The following table holds calculated values. It gives the volume per atom and formation energy for 15 crystals that contain indium. The calculations used r2SCAN+D3(BJ)-ATM in the unnamed code.

```
crystal     structure  volume per atom (Å³)  formation energy (eV/atom)
Sc3InO6           R-3                 11.88                       −3.36
CuInS2          P-4m2                 20.97                       −0.69
In2SeS          P-6m2                 28.24                       −0.71
In4C3            R-3m                 16.80                        0.84
In2CuAsTe2      I-4m2                 29.34                       −0.35
ZnAlInO4          R3m                 11.11                       −2.31
Al2InSbP2        P3m1                 24.74                       −0.41
Al3InO6           R-3                  9.45                       −2.89
GaInAu2O4        C2/m                 13.25                       −1.24
Al2Ga2InN5       Imm2                 11.65                       −0.92
ScInN2           P3m1                 14.82                       −1.03
Al2GaIn2N5        R3m                 12.53                       −0.73
AlInO3            R3c                 10.10                       −2.56
LiInTe2         I-42d                 32.71                       −0.77
Ga3InO6           R-3                 10.33                       −2.01
```

The volume per atom ranges from 9.45 Å³ for Al3InO6 to 32.71 Å³ for LiInTe2. Where the formation energy is higher, the volume per atom is usually larger too. Compare In4C3 with LiInTe2. The formation energy is higher for In4C3 (0.84 eV/atom against −0.77 eV/atom). The volume per atom is smaller for In4C3 (16.80 Å³ against 32.71 Å³). This runs against the tendency. Likewise, Ga3InO6 has a higher formation energy than Sc3InO6, with −2.01 eV/atom against −3.36 eV/atom. Despite this, the volume per atom of Ga3InO6 is smaller than that of Sc3InO6, with 10.33 Å³ against 11.88 Å³. The 6 crystals that contain oxygen have a mean volume per atom of 11.02 Å³. The remaining crystals have a mean of 21.31 Å³. A calculated result does not prove that a crystal can be made. Some of these crystals exist only on paper.